For 10 point defects in crystals that contain indium, the maximum shift of a host atom and outward shift of the neighbours were calculated with PBEsol, using the unnamed code. The results are given in the table below.

```
crystal     crystal structure                                                                      defect  max. shift of a host atom (Å)  mean outward shift of neighbours (Å)
In2Ag3Au3                Pmm2                                                In vacancy, cell of 31 atoms                           0.26                                -0.082
In4Au                  I4/mmm                                 In vacancy (12-fold site), cell of 24 atoms                           0.15                                -0.079
GaInAs2                  P3m1                          Ga-on-As antisite (next to 4 In), cell of 32 atoms                           0.09                                -0.015
Sc2GaInO6                  R3                           In-on-Sc antisite (site 1 of 2), cell of 40 atoms                           0.07                                 0.051
Al3GaIn2N6                 Cm                         N vacancy (next to 3 Al and 1 Ga), cell of 35 atoms                           0.10                                 0.051
Hf3InN4                 Pm-3m                                                Hf vacancy, cell of 63 atoms                           0.14                                 0.080
GaInN2                   P3m1                                  In vacancy (site 1 of 3), cell of 35 atoms                           0.19                                 0.083
LiIn2CuTe4                I-4  Li-on-Cu antisite, +2% biaxial strain in the (001) plane, cell of 32 atoms                           0.13                                 0.124
GaIn2P3                  P3m1                           In-on-Ga antisite (site 2 of 2), cell of 36 atoms                           0.14                                 0.135
InN                  wurtzite                                                In vacancy, cell of 35 atoms                           0.29                                 0.225
```

- Among these crystals, the outward shift of the neighbours of the In vacancy in InN is the largest, at 0.225 Å. That of the In vacancy in In2Ag3Au3 is the smallest, at -0.082 Å.
- Knowing the maximum shift of a host atom of a crystal in this table gives no clear indication of its outward shift of the neighbours.
- The 4 crystals that contain nitrogen have a mean outward shift of the neighbours of 0.110 Å, while the others have a mean of 0.022 Å.